**Calculated Fermi velocity and density of states near the Fermi level of crystals that contain tellurium**

Calculated values of the Fermi velocity and density of states near the Fermi level are reported here for 8 crystals that contain tellurium. All calculations were carried out in VASP 6.6.1 at the r2SCAN+rVV10 level. Before the values were calculated, the structures were relaxed with PBE+D3(BJ).

```
crystal  structure  mean Fermi velocity (×10⁵ m/s)  DOS within 0.2 eV of the Fermi level (states/eV per atom)
IrTe2    CdI2 type                            6.38                                                      0.534
PtTe2    CdI2 type                            5.90                                                      0.388
NiTe2    CdI2 type                            6.22                                                      0.500
ZrTe2    CdI2 type                            5.28                                                      0.284
CdTe     NiAs type                            4.62                                                      0.151
TiTe2    CdI2 type                            4.74                                                      0.403
RhTe2    CdI2 type                            6.97                                                      0.505
TiTeSe        P3m1                            3.97                                                      0.350
```

The highest density of states near the Fermi level in the table is found for IrTe2 (0.534 states/eV per atom), the lowest for CdTe (0.151 states/eV per atom). Where the density of states near the Fermi level is higher, the Fermi velocity is mostly higher too. One exception is given by IrTe2, whose density of states near the Fermi level (0.534 states/eV per atom) is higher than that of RhTe2 (0.505 states/eV per atom) while its Fermi velocity (6.38 ×10⁵ m/s) is lower than that of RhTe2 (6.97 ×10⁵ m/s).